### Crystals of two elements and their calculated density of states near the Fermi level and maximum atomic spin moment

The table below lists the density of states near the Fermi level and maximum atomic spin moment of 11 crystals of two elements. All values were calculated with RPBE in GPAW. Before these calculations, the structures were relaxed with a different method, PBE.

| crystal | DOS within 0.2 eV of the Fermi level (states/eV per atom) | max. spin moment of an atom (μB) |
|---|---|---|
| V3Ga (Pm-3n) | 1.8 | 0.1 |
| NiRu (P3m1) | 1.5 | 0.4 |
| CuRh (CsCl type) | 1.3 | 0.8 |
| FeGe (P2_13) | 0.9 | 1.2 |
| FeGe (P6/mmm) | 0.8 | 1.4 |
| Co2Cu (C2/m) | 0.8 | 1.7 |
| FeGe (NiAs type) | 0.5 | 1.7 |
| Fe3Pt (Cu3Au type) | 1.1 | 2.7 |
| Fe3Pd (Cu3Au type) | 1.1 | 2.8 |
| MnSb4 (C2/m) | 0.5 | 2.8 |
| MnSb (NiAs type) | 0.6 | 3.2 |

In most cases, a larger maximum atomic spin moment goes together with a lower density of states near the Fermi level. A comparison of Fe3Pt with FeGe (P6/mmm) runs against this tendency: Fe3Pt has a larger maximum atomic spin moment (2.7 μB against 1.4 μB), and yet its density of states near the Fermi level, 1.1 states/eV per atom, is higher than the 0.8 states/eV per atom of FeGe (P6/mmm).